Crystals that contain magnesium: volume per atom, effective hole mass and band gap

Listed below are volume per atom, effective hole mass and band gap of 17 crystals that contain magnesium. Every value was calculated with PBEsol using VASP. Usually the band gaps from PBEsol fall below the measured ones.

| crystal | structure | volume per atom (Å³) | hole mass (mₑ) | band gap (eV) |
|---|---|---|---|---|
| MgCd2Se2S | P2_1 | 26.30 | 0.4 | 1.39 |
| MgSc4ZnSe8 | F-43m | 23.79 | 0.3 | 0.42 |
| NaLaMg4As4 | P2/m | 23.66 | 0.3 | 0.83 |
| Mg3Zn2CdSe3S3 | P31m | 23.40 | 0.3 | 1.73 |
| MgZn3Se4 | I-42m | 23.32 | 0.3 | 1.52 |
| Mg3Zn3Se4S2 | P-4m2 | 23.06 | 0.4 | 1.88 |
| MgZn5Se6 | R3 | 23.05 | 0.3 | 1.42 |
| MgSc2S4 | spinel | 21.17 | 0.5 | 1.45 |
| Mg5ZnSe6 | Cmmm | 19.92 | 0.5 | 0.64 |
| Mg2ZnCdSe2S2 | C2/m | 19.05 | 0.4 | 0.54 |
| MgZnCd2S2O2 | Amm2 | 18.84 | 0.4 | 1.06 |
| Li4MgP2 | R-3m | 18.66 | 0.8 | 0.68 |
| MgZn4CdO6 | C2 | 12.49 | 0.4 | 0.70 |
| Mg2ZrHfTi2O10 | Cm | 12.29 | 3.1 | 3.06 |
| MgZnO2 | I-42d | 11.85 | 1.0 | 1.93 |
| KMgScH6 | P-6m2 | 9.75 | 0.5 | 0.85 |
| MgZrAl2O6 | R32 | 9.41 | 0.9 | 3.75 |

Crystals with a larger effective hole mass mostly have a smaller volume per atom, though not without exceptions. Against the trend, the volume per atom of MgCd2Se2S (26.30 Å³) is larger than that of MgZn5Se6 (23.05 Å³), even though the effective hole mass of MgCd2Se2S is larger, 0.4 mₑ against 0.3 mₑ. Comparing MgSc2S4 with MgZn4CdO6 gives a further exception: the effective hole mass is larger for MgSc2S4 (0.5 mₑ) than for MgZn4CdO6 (0.4 mₑ), but the volume per atom is larger for MgSc2S4 (21.17 Å³) than for MgZn4CdO6 (12.49 Å³). For the 5 crystals that contain oxygen, the mean volume per atom comes to 12.98 Å³. The other crystals give a mean of 21.26 Å³. At the top of the range, MgCd2Se2S reaches a volume per atom of 26.30 Å³. At the bottom stands MgZrAl2O6 with 9.41 Å³.